This table holds calculated volume per atom and band gap for 13 crystals that contain arsenic. The method was MS2, run in VASP 6.6.1.

```
crystal       structure  volume per atom (Å³)  band gap (eV)
Tl3AsSe3            R3m                 28.75           0.63
CdAs2            I4_122                 24.93           0.56
Sn4As3             R-3m                 24.36           0.00
GaAs        zinc blende                 22.48           0.97
Ca3Ag3AsP2          P-6                 20.28           0.00
Si3As4            Fd-3m                 19.39           0.00
BaFe2As2         I4/mmm                 19.02           0.00
GaBAs2            P-4m2                 17.77           0.69
NbAs             I4_1md                 17.38           0.00
Nb4As2O           P-6m2                 16.52           0.00
MoAs             I4_1md                 15.93           0.00
Y2VAsO8           I-4m2                 13.31           3.63
B6As               R-3m                  9.16           2.87
```

The band gap says little about the volume per atom here. The two do not follow each other in any clear way. Tl3AsSe3 has the largest volume per atom in the table, at 28.75 Å³. B6As has the smallest volume per atom, at 9.16 Å³.